This table collects shear modulus, longitudinal speed of sound, Poisson's ratio and Debye temperature for 11 crystals that contain carbon, each calculated with r2SCAN in GPAW 26.7.0.

| crystal | structure | shear modulus (GPa) | longitudinal speed of sound (km/s) | Poisson's ratio | elastic Debye temperature (K) |
|---|---|---|---|---|---|
| Si2Ge5C | P-42m | 67 | 6.253 | 0.21 | 465 |
| HfC | NiAs type | 145 | 5.923 | 0.23 | 487 |
| ZnNi3C | Pm-3m | 64 | 6.101 | 0.36 | 433 |
| Si3Ge2C | Cmc2_1 | 87 | 7.643 | 0.20 | 601 |
| Si2SnC3 | P6_3mc | 144 | 8.900 | 0.20 | 782 |
| GeSiC2 | P3m1 | 180 | 9.888 | 0.17 | 914 |
| GeC | zinc blende | 162 | 8.346 | 0.17 | 752 |
| HfC | rock salt | 198 | 6.395 | 0.19 | 560 |
| Y3TlC | Pm-3m | 71 | 5.118 | 0.17 | 369 |
| Al4SeC2S | I-4 | 71 | 8.134 | 0.24 | 621 |
| Si2PbC3 | P6_3mc | 124 | 7.178 | 0.21 | 615 |

The Debye temperature is highest for GeSiC2 and lowest for Y3TlC, at 914 K and 369 K respectively. As a rule, the entries with a higher longitudinal speed of sound are also those with a higher Debye temperature. Compare Si2Ge5C with HfC (NiAs type). Si2Ge5C has the higher longitudinal speed of sound, 6.253 km/s against 5.923 km/s, and still its Debye temperature of 465 K is lower than the 487 K of HfC (NiAs type).